Using WC as implemented in SIESTA 5.4.2, the electron affinity and band gap of 13 films with (010) faces were calculated. The results are shown below. Structural relaxation had been done earlier, with r2SCAN.

| crystal | crystal structure | film | electron affinity (eV) | band gap (eV) |
|---|---|---|---|---|
| ZnSnAsP(010) | Cc | 12.2 Å | 4.38 | 0.56 |
| AlGaInAs3(010) | Imm2 | 8.2 Å | 3.92 | 1.07 |
| Li2TiO3(010) | C2/c | 12.8 Å | 4.36 | 1.89 |
| Ge2Sb2Te5(010) | Cm | 12.0 Å | 4.01 | 0.54 |
| MgZnO2(010) | Pmc2_1 | 11.2 Å | 3.16 | 1.87 |
| Al3GaIn2As3P3(010) | Cm | 18.2 Å | 4.01 | 1.09 |
| Sn2Te5(010) | C2/m | 4.3 Å | 3.79 | 1.05 |
| In3SbAsP(010) | Cm | 4.4 Å | 3.44 | 1.59 |
| Ge2TeSe(010) | Cm | 6.1 Å | 4.23 | 0.87 |
| Sc2Ge2Te4Se(010) | Cm | 11.5 Å | 3.81 | 1.09 |
| Na5LiC6(010) | Imm2 | 6.1 Å | 0.78 | 3.65 |
| CuPbAsO4(010) | P-1 | 11.4 Å | 3.53 | 2.08 |
| ScTaO4(010) | P2/c | 17.0 Å | 2.79 | 3.95 |

In general, the electron affinity tends to be smaller where the band gap is larger, though not in every case. For Li2TiO3(010) (band gap 1.89 eV, electron affinity 4.36 eV) and Sn2Te5(010) (band gap 1.05 eV, electron affinity 3.79 eV), the tendency fails: the larger band gap belongs to Li2TiO3(010), yet its electron affinity is larger. The electron affinity is largest for ZnSnAsP(010) and smallest for Na5LiC6(010), with values of 4.38 eV and 0.78 eV.